Here you find 10 sheets that contain zinc, each with its band gap and ionisation energy. These numbers come from r2SCAN+D3(BJ) calculations run in GPAW.

| crystal | form | band gap (eV) | ionisation energy (eV) |
|---|---|---|---|
| ZnCdH4O4 | single layer | 2.9 | 4.333 |
| TiZnAs2S8 | single layer | 0.7 | 6.213 |
| ZnI2 | single layer | 3.3 | 6.290 |
| ZnPS3 | single layer | 2.7 | 6.327 |
| MgZnI4 | 2 layers | 2.5 | 6.542 |
| ZnCdBr2Cl2 | 2 layers | 4.0 | 7.550 |
| ZnGeCl6 | single layer | 3.1 | 8.039 |
| ZnCl2 | single layer | 5.3 | 8.151 |
| Zn3CdCl8 | 2 layers | 4.9 | 8.158 |
| CaZnCl4 | single layer | 4.9 | 8.331 |

ZnCl2 has the largest band gap of all entries (5.3 eV), while TiZnAs2S8 has the smallest (0.7 eV). On the whole, a higher ionisation energy tends to come with a larger band gap. This does not hold for MgZnI4 and ZnCdH4O4. The ionisation energy of MgZnI4 is higher (6.542 eV against 4.333 eV), but its band gap of 2.5 eV is smaller than the 2.9 eV of ZnCdH4O4.